**Maximum gap near the Fermi level and maximum atomic spin moment of point defects in crystals that contain lead: calculated values**

Calculations with PBEsol in Quantum ESPRESSO gave the maximum gap near the Fermi level and maximum atomic spin moment of 8 point defects in crystals that contain lead, which the table reports.

| crystal | crystal structure | defect | max. gap near the Fermi level (eV) | max. spin moment of an atom (μB) |
|---|---|---|---|---|
| TiFe2PbO6 | R3 | Pb interstitial, cell of 41 atoms | 0.29 | 3.3 |
| HfTiPb2O6 | Pmm2 | Fe-doped, cell of 40 atoms | 1.03 | 2.7 |
| SrHf2PbO6 | I-42m | V-doped, cell of 40 atoms | 1.93 | 0.8 |
| SrHfTiPbO6 | I-4 | V-doped, cell of 40 atoms | 1.83 | 0.7 |
| Ba2TiPbO6 | Fm-3m | 4.17% N | 0.81 | 0.5 |
| PbI2 | – | Tl-doped, sheet, cell of 36 atoms | 1.88 | 0.2 |
| GePbB2O6 | R-3 | Zn-doped, cell of 40 atoms | 3.29 | 0.1 |
| CuPb2H4Cl2O4 | P4mm | Pb vacancy, cell of 25 atoms | 2.43 | 0.0 |

In most cases, a larger maximum gap near the Fermi level goes with a smaller maximum atomic spin moment. Compared with Ba2TiPbO6 with 4.17% N, V-doped SrHf2PbO6 has a larger maximum gap near the Fermi level (1.93 eV against 0.81 eV) but a maximum atomic spin moment that is larger (0.8 μB against 0.5 μB). This pair runs against the tendency. The Pb interstitial in TiFe2PbO6 shows the largest maximum atomic spin moment in the table, 3.3 μB. The smallest maximum atomic spin moment, 0.0 μB, belongs to the Pb vacancy in CuPb2H4Cl2O4.